We calculated transverse speed of sound, bulk modulus and shear modulus for 11 crystals that contain gallium with PBEsol in VASP, and the results are collected in the table below.

```
crystal             transverse speed of sound (km/s)  bulk modulus (GPa)  shear modulus (GPa)
Al2GaB3N6 (P3m1)                                 5.9                 252                  141
ScAlGa2N4 (Cmmm)                                 5.1                 229                  150
GaAlN2 (I-42d)                                   4.9                 194                  112
YGa2N3 (Immm)                                    3.5                 190                   80
GaB3SbAs3 (Pmm2)                                 3.8                 108                   82
Ga4As3N (P-43m)                                  2.8                  84                   44
YGa2 (P6/mmm)                                    3.1                  81                   59
AlGaIn2As4 (P-42m)                               2.5                  63                   33
GaIn2As2P (P-4m2)                                2.5                  63                   32
MgGa3 (Cu3Au type)                               1.6                  57                   14
AlGa2InSb4 (P-42m)                               2.2                  49                   26
```

In most cases a higher shear modulus goes along with a higher transverse speed of sound. Compare ScAlGa2N4 with Al2GaB3N6: ScAlGa2N4 has the higher shear modulus, 150 GPa against 141 GPa, and still its transverse speed of sound is lower, 5.1 km/s against 5.9 km/s.